This table gives calculated transverse speed of sound, maximum zone-centre phonon frequency without LO shift and elastic constant C13 for 11 crystals that contain oxygen. The calculations used PET-MAD-S 1.6 and were run in UPET.

| crystal | structure | transverse speed of sound (km/s) | max. phonon at Γ, no LO shift (cm⁻¹) | C13 (GPa) |
|---|---|---|---|---|
| ReMoO6 | P4mm | 3.840 | 900.5 | 102 |
| Li2ZrWO6 | R3 | 3.590 | 889.3 | 76 |
| V2In4O7 | P-3m1 | 1.577 | 870.3 | 27 |
| LaLuV2O8 | I-4m2 | 2.694 | 865.0 | 72 |
| Li2SbPO6 | R-3 | 5.116 | 862.5 | 137 |
| LiNbO3 | R3c | 3.667 | 860.5 | 63 |
| GeO2 | rutile | 4.863 | 841.7 | 169 |
| Na2TiWO6 | P4/mmm | 4.341 | 836.6 | 69 |
| Li2VSbO6 | R-3 | 4.680 | 832.7 | 116 |
| Li6MoO6 | R-3 | 4.079 | 780.3 | 61 |
| CaMoGeO6 | P312 | 3.297 | 758.8 | 61 |

The range of elastic constant C13 runs from 27 GPa for V2In4O7 up to 169 GPa for GeO2. Crystals with a higher transverse speed of sound tend to have a higher elastic constant C13 as well. The tendency does not hold for Li6MoO6 and LaLuV2O8. With 4.079 km/s, Li6MoO6 has a higher transverse speed of sound than LaLuV2O8 (2.694 km/s), while its elastic constant C13, 61 GPa, is lower than that of LaLuV2O8 (72 GPa). Likewise, Na2TiWO6 has a higher transverse speed of sound than ReMoO6, at 4.341 km/s against 3.840 km/s, and still a lower elastic constant C13, at 69 GPa against 102 GPa.